On the maximum atomic spin moment, Fermi velocity and density of states near the Fermi level of crystals that contain vanadium

The following table holds calculated maximum atomic spin moment, Fermi velocity and density of states near the Fermi level for 11 crystals that contain vanadium. The calculations used LDA and were run in SIESTA. The structures entering these calculations are those obtained earlier by relaxation with PBEsol.

```
crystal	max. spin moment of an atom (μB)	mean Fermi velocity (×10⁵ m/s)	DOS within 0.2 eV of the Fermi level (states/eV per atom)
VSe (rock salt)	2.63	1.997	1.607
VAu2 (Immm)	1.63	2.157	1.166
VSe (wurtzite)	2.90	2.609	0.736
VPt3 (Cu3Au type)	1.42	2.682	1.079
V2MnSi (Heusler)	0.62	2.340	1.369
VNiP (half-Heusler)	1.43	1.780	0.893
VSe (NiAs type)	1.96	2.379	1.045
VCo2 (Immm)	0.59	2.269	1.501
V2MnFe (P4/mmm)	0.42	2.425	0.975
TiVFe2 (P4/mmm)	0.32	2.196	1.057
VCo2Sn (Heusler)	0.85	1.453	1.484
```

The table shows no clear relation between density of states near the Fermi level and maximum atomic spin moment. Among the crystals, 3 contain selenium. Their maximum atomic spin moments average 2.50 μB, those of the others 0.91 μB. A nearly equal density of states near the Fermi level, 1.045 states/eV per atom for VSe (NiAs type) and 1.057 states/eV per atom for TiVFe2, does not mean a similar maximum atomic spin moment. The values are 1.96 μB and 0.32 μB. The largest maximum atomic spin moment in the table belongs to VSe (wurtzite), the smallest maximum atomic spin moment to TiVFe2.